The following 16 crystals of space group F-43m were calculated with PBEsol in VASP 6.6.1, and the table reports their density and formation energy. The mean atomic mass requires no calculation beyond the chemical formula of each crystal. It should be kept in mind that these calculations do not establish whether each crystal can be made. Some of the crystals exist only on paper.

<table>
<tr><th>crystal</th><th>density (g/cm³)</th><th>formation energy (eV/atom)</th><th>mean atomic mass (u)</th></tr>
<tr><td>NaLuCo4O8</td><td>6.52</td><td>-1.5868</td><td>40.1</td></tr>
<tr><td>BaTiPt4</td><td>14.43</td><td>-0.3390</td><td>160.9</td></tr>
<tr><td>Al4FeHgS8</td><td>3.99</td><td>-0.8606</td><td>44.3</td></tr>
<tr><td>Na2CdPb</td><td>6.11</td><td>-0.1551</td><td>91.4</td></tr>
<tr><td>Li2AuSb</td><td>8.02</td><td>-0.5553</td><td>83.2</td></tr>
<tr><td>Mg4TiSnO8</td><td>4.26</td><td>-2.6717</td><td>28.0</td></tr>
<tr><td>TiAlAgPd</td><td>7.85</td><td>-0.3369</td><td>72.3</td></tr>
<tr><td>CaLiAlAg</td><td>3.92</td><td>-0.1636</td><td>45.5</td></tr>
<tr><td>CsKAgBiBr6</td><td>4.63</td><td>-1.2092</td><td>96.8</td></tr>
<tr><td>TiAlNi4</td><td>7.24</td><td>-0.4320</td><td>51.6</td></tr>
<tr><td>TiNbCu4</td><td>8.22</td><td>0.0506</td><td>65.8</td></tr>
<tr><td>GeSnO4</td><td>2.87</td><td>-1.4123</td><td>42.6</td></tr>
<tr><td>Na4WMoO8</td><td>4.40</td><td>-2.1445</td><td>35.7</td></tr>
<tr><td>AgAu2Pt</td><td>17.65</td><td>0.0574</td><td>174.2</td></tr>
<tr><td>MgSc4NiO8</td><td>3.94</td><td>-3.0083</td><td>27.9</td></tr>
<tr><td>CdHgS2</td><td>6.22</td><td>-0.3947</td><td>94.3</td></tr>
</table>

Among the crystals listed, AgAu2Pt has the highest formation energy, at 0.0574 eV/atom, while MgSc4NiO8 has the lowest, at -3.0083 eV/atom. A higher formation energy usually goes with a higher mean atomic mass in this table. The trend does not hold for CaLiAlAg and CsKAgBiBr6. Although the formation energy of CaLiAlAg is higher (-0.1636 eV/atom compared with -1.2092 eV/atom), its mean atomic mass of 45.5 u is lower than the 96.8 u of CsKAgBiBr6. Likewise, TiNbCu4 has a higher formation energy than BaTiPt4 (0.0506 eV/atom and -0.3390 eV/atom, respectively), but a lower mean atomic mass (65.8 u and 160.9 u). Splitting the table by whether the crystals contain oxygen gives mean formation energies of -2.1647 eV/atom for those 5 and -0.3944 eV/atom for the rest.